Table of mean nearest-neighbour distance and surface energy for films that contain oxygen

We calculated the mean nearest-neighbour distance and surface energy of 16 films that contain oxygen with PET-OMat-S+D3(BJ), using UPET, and list them in the following table.

\begin{tabular}{lrrrr}
\hline
crystal & crystal structure & film & mean nearest-neighbour distance (Å) & surface energy (J/m²) \\
\hline
HfVO4(001) & P2\_1 & 14.9 Å & 1.99 & 2.72 \\
Si2N2O(110) & Cmc2\_1 & 14.2 Å & 1.66 & 2.12 \\
Al2O3(0001) & R-3c & 13.0 Å & 1.82 & 2.05 \\
In2O3(10-11) & R-3c & 9.2 Å & 2.08 & 1.69 \\
Sr2HfO4(010) & Pbam & 15.5 Å & 2.19 & 1.42 \\
Sr2TiSnO6(100) & I4/m & 8.4 Å & 2.05 & 1.30 \\
MgSiO3(100) & C2/m & 15.5 Å & 1.78 & 1.29 \\
SrSb2O6(11-20) & P-31m & 5.4 Å & 1.99 & 1.24 \\
Y2Si2O7(010) & P2\_1/c & 10.8 Å & 1.74 & 1.21 \\
Cu2O(111) & Pn-3m & 4.9 Å & 1.84 & 1.19 \\
GeSnO4(010) & Cmmm & 6.6 Å & 1.94 & 1.14 \\
Sc2Si2O7(110) & C2/m & 10.1 Å & 1.72 & 1.10 \\
MgVO3(010) & Cmcm & 5.1 Å & 1.84 & 1.00 \\
Sc2O3(0001) & P-3m1 & 16.6 Å & 2.11 & 0.83 \\
NbVO5(010) & Cm & 7.4 Å & 1.76 & 0.60 \\
Zn2CuAs2O8(001) & P-1 & 12.6 Å & 1.77 & 0.46 \\
\hline
\end{tabular}

Knowing the mean nearest-neighbour distance of a crystal here says little about its surface energy.